## Crystals of space group Pmmm: volume per atom and density

The table lists the volume per atom and density of 12 crystals of space group Pmmm. The values were calculated with PBE in the unnamed plane-wave code.

| crystal | volume per atom (Å³) | density (g/cm³) |
|---|---|---|
| As | 22.43 | 5.5 |
| InBiO | 28.32 | 6.6 |
| Se | 28.67 | 4.6 |
| NaInTe | 43.17 | 3.4 |
| Si2Ge3 | 19.77 | 4.6 |
| P | 16.10 | 3.2 |
| Br | 43.95 | 3.0 |
| GaPt12Os3 | 15.32 | 20.2 |
| Hf3MoSi | 29.16 | 7.5 |
| Te | 37.89 | 5.6 |
| NaC4 | 10.56 | 2.2 |
| ScBSbP3 | 26.66 | 2.8 |

Of the crystals in the table, Br has the largest volume per atom, at 43.95 Å³. NaC4 has the smallest, at 10.56 Å³. No clear link between the volume per atom and the density appears in these data. The density of a crystal equals its mean atomic mass over its volume per atom. If the mass is given in u and the volume in Å³, multiplying by 1.6605 yields g/cm³.